Summary of effective electron mass, volume per atom and bulk modulus for crystals that contain mercury

The table lists the effective electron mass, volume per atom and bulk modulus of 10 crystals that contain mercury, calculated with r2SCAN in VASP.

\begin{tabular}{lrrr}
\hline
crystal & electron mass (mₑ) & volume per atom (Å³) & bulk modulus (GPa) \\
\hline
HgSe (P3\_121) & 0.611 & 27.845 & 16.2 \\
Cu2HgI4 (I-42m) & 0.241 & 33.388 & 20.4 \\
GaInHgTe4 (I-4) & 0.104 & 34.133 & 29.3 \\
AlAgHg2Te4 (I-42m) & 0.051 & 33.045 & 43.3 \\
HgP4 (P2\_1/c) & 0.340 & 21.690 & 45.0 \\
MgHgS2 (P-4m2) & 0.181 & 24.247 & 59.2 \\
CdHgS2 (P-4m2) & 0.074 & 25.823 & 59.7 \\
AlCdCuHgSe4 (I-4) & 0.070 & 25.132 & 60.0 \\
MgHgGe2As4 (I-4) & 0.030 & 24.977 & 61.3 \\
HgF2 (fluorite) & 0.306 & 14.341 & 104.8 \\
\hline
\end{tabular}

For HgF2, a bulk modulus of 104.8 GPa is obtained, the highest in the table. The lowest, 16.2 GPa, is obtained for HgSe. The bulk modulus and the volume per atom tend to move in opposite directions, a higher bulk modulus usually being accompanied by a smaller volume per atom. One departure from this is found for AlCdCuHgSe4 compared with HgP4. The bulk modulus is higher for AlCdCuHgSe4 (60.0 GPa against 45.0 GPa), but the volume per atom is larger (25.132 Å³ against 21.690 Å³). A further exception is found for GaInHgTe4 and HgSe: GaInHgTe4 has the higher bulk modulus (29.3 GPa against 16.2 GPa), yet its volume per atom is larger (34.133 Å³ against 27.845 Å³).